# Overview of maximum zone-centre phonon frequency without LO shift and formation energy for crystals of two elements

Below are 7 crystals of two elements with their maximum zone-centre phonon frequency without LO shift and formation energy, as calculated in Quantum ESPRESSO with RPBE.

<table>
<tr><th>crystal</th><th>max. phonon at Γ, no LO shift (cm⁻¹)</th><th>formation energy (eV/atom)</th></tr>
<tr><td>TiN (rock salt)</td><td>487.6</td><td>−1.5477</td></tr>
<tr><td>HfN (rock salt)</td><td>472.8</td><td>−1.5317</td></tr>
<tr><td>AlRu (CsCl type)</td><td>302.2</td><td>−0.6340</td></tr>
<tr><td>InAs (zinc blende)</td><td>192.8</td><td>−0.2523</td></tr>
<tr><td>InP (zinc blende)</td><td>275.5</td><td>−0.2350</td></tr>
<tr><td>NbRu (CsCl type)</td><td>117.7</td><td>−0.1762</td></tr>
<tr><td>CoRu (CsCl type)</td><td>194.0</td><td>0.3505</td></tr>
</table>

- There is a rough trend that the maximum zone-centre phonon frequency without LO shift is lower where the formation energy is higher.
- InP and InAs do not follow this. The formation energy of InP is higher (−0.2350 eV/atom versus −0.2523 eV/atom), but its maximum zone-centre phonon frequency without LO shift of 275.5 cm⁻¹ is higher than the 192.8 cm⁻¹ of InAs.
- In terms of formation energy, TiN sits at the low end with −1.5477 eV/atom and CoRu at the high end with 0.3505 eV/atom.
- The 3 crystals that contain ruthenium have a mean formation energy of −0.1532 eV/atom, the others one of −0.8917 eV/atom.